Calculations with PBE in SIESTA gave formation energy and density of states near the Fermi level for 12 crystals of space group P3m1 that contain silver. The table collects the results. No calculation enters the mean atomic mass. It is fixed by the composition.

```
crystal     formation energy (eV/atom)  DOS within 0.2 eV of the Fermi level (states/eV per atom)  mean atomic mass (u)
InAgAu3                         −0.018                                                       0.32                162.72
Ni2AgIr3                         0.187                                                       1.30                133.65
CuAgSnBi                         0.116                                                       0.40                124.78
CuAgPt                          −0.034                                                       0.38                122.17
NiAg2Pt                          0.093                                                       1.02                117.38
Cu2AgAuSn4                       0.012                                                       0.37                113.35
CdAg2Sn                          0.063                                                       0.34                111.72
Cu2AgIr                          0.186                                                       0.67                106.80
In3NiAg                         −0.011                                                       0.28                102.20
Co3Ag2Ru                         0.270                                                       0.96                 82.27
Al3CuAg                         −0.031                                                       0.34                 50.47
Al3CoAg                         −0.275                                                       0.27                 49.55
```

The formation energy and the density of states near the Fermi level tend to rise together in this table. One exception is In3NiAg. Its formation energy of −0.011 eV/atom exceeds the −0.034 eV/atom of CuAgPt. Its density of states near the Fermi level, 0.28 states/eV per atom, is nevertheless lower than the 0.38 states/eV per atom of CuAgPt. At 1.30 states/eV per atom, Ni2AgIr3 has the highest density of states near the Fermi level in the table. At the other end stands Al3CoAg, with 0.27 states/eV per atom.